This table gives calculated values of the band gaps for 15 crystals that contain lithium. The calculations were carried out with PBE in GPAW. Before these calculations, the structures had been relaxed with LDA. The mean atomic mass needs no calculation, since it is determined by the formula of each crystal. Band gaps calculated with PBE are usually smaller than measured ones.

| crystal | structure | band gap (eV) | mean atomic mass (u) |
|---|---|---|---|
| Li6MgCl8 | Fm-3m | 6.44 | 23 |
| Li7TaO6 | R3 | 4.57 | 23 |
| Li2TaNbO6 | C2 | 3.73 | 38 |
| Li2TaNbO6 | C2/m | 3.72 | 38 |
| NaLiTa2O6 | R3 | 3.48 | 49 |
| Li2BiCl5 | I4/m | 2.22 | 50 |
| Li2HfMoO6 | R-3 | 2.18 | 38 |
| Li2TiMoO6 | R-3 | 1.76 | 25 |
| Li6NiCl8 | Fm-3m | 1.22 | 26 |
| Li2PCl5 | I4/m | 0.50 | 28 |
| LiAuSb | P4/nmm | 0.00 | 109 |
| LiGaNi | P-62m | 0.00 | 45 |
| LiAlPbP2 | Pmmm | 0.00 | 61 |
| LiAlPbBi2 | Pmmm | 0.00 | 132 |
| LiAuSb | P4_2/mmc | 0.00 | 109 |

Averaged over the 4 crystals that contain tantalum, the band gap is 3.88 eV. For the remaining crystals the mean is 1.30 eV. Crystals with a larger band gap tend to have a lower mean atomic mass, although the relation is not strict. A case that does not fit is that of NaLiTa2O6 and Li2PCl5. The band gap is 3.48 eV for NaLiTa2O6 and 0.50 eV for Li2PCl5, and the mean atomic mass is 49 u and 28 u, so the crystal with the larger band gap here has the higher mean atomic mass.